The table lists 8 crystals that contain tantalum together with their densities of states near the Fermi level, as calculated with r2SCAN+SOC in the unnamed plane-wave code. We did not calculate the mean atomic mass. It is simply worked out from the formula.

| crystal | structure | DOS within 0.2 eV of the Fermi level (states/eV per atom) | mean atomic mass (u) |
|---|---|---|---|
| Ta6RhIr | Pm-3 | 0.4 | 172.60 |
| TaAs2 | P6_222 | 0.5 | 110.26 |
| TiTaNb2 | Heusler | 1.8 | 103.66 |
| ZrHf2TaN4 | P3m1 | 0.3 | 85.65 |
| TaSiP | P4/nmm | 0.2 | 80.00 |
| TaMoCN | Pmm2 | 0.1 | 75.73 |
| TaMoCN | R3m | 0.3 | 75.73 |
| Zr3TaC4 | Pm-3m | 0.2 | 62.83 |

The density of states near the Fermi level ranges from 0.1 states/eV per atom for TaMoCN (Pmm2) up to 1.8 states/eV per atom for TiTaNb2. Where the mean atomic mass is higher, the density of states near the Fermi level is usually higher too. Compare Ta6RhIr with TiTaNb2. The mean atomic mass is higher for Ta6RhIr (172.60 u against 103.66 u), but the density of states near the Fermi level of Ta6RhIr is lower (0.4 states/eV per atom against 1.8 states/eV per atom).